Calculated minimum direct gaps of crystals that contain sulfur

The following table collects minimum direct gaps for 6 crystals that contain sulfur. These are calculated values, obtained with PBEsol+U using Elk. These calculations start from structures that had been relaxed with PBEsol, not with the method used for the values themselves. The mean atomic mass in the table is not a result of the calculations. It follows directly from the formula.

```
crystal	mean atomic mass (u)	minimum direct gap (eV)
CdZnS2 (P3m1)	60.48	1.447
ZnS (P6_3mc)	48.72	2.442
MgS (zinc blende)	28.18	3.329
BeS (zinc blende)	20.54	5.530
CdHgS2 (P3m1)	94.28	0.158
CdS (zinc blende)	72.23	0.997
```

- Whichever crystal comes first by mean atomic mass comes last by minimum direct gap, and the whole order is reversed in the same way.
- Among the crystals in the table, BeS has the largest minimum direct gap (5.530 eV), and CdHgS2 has the smallest minimum direct gap (0.158 eV).
- If we take the 3 crystals that contain cadmium, their mean minimum direct gap is 0.867 eV. For the remaining crystals it is 3.767 eV.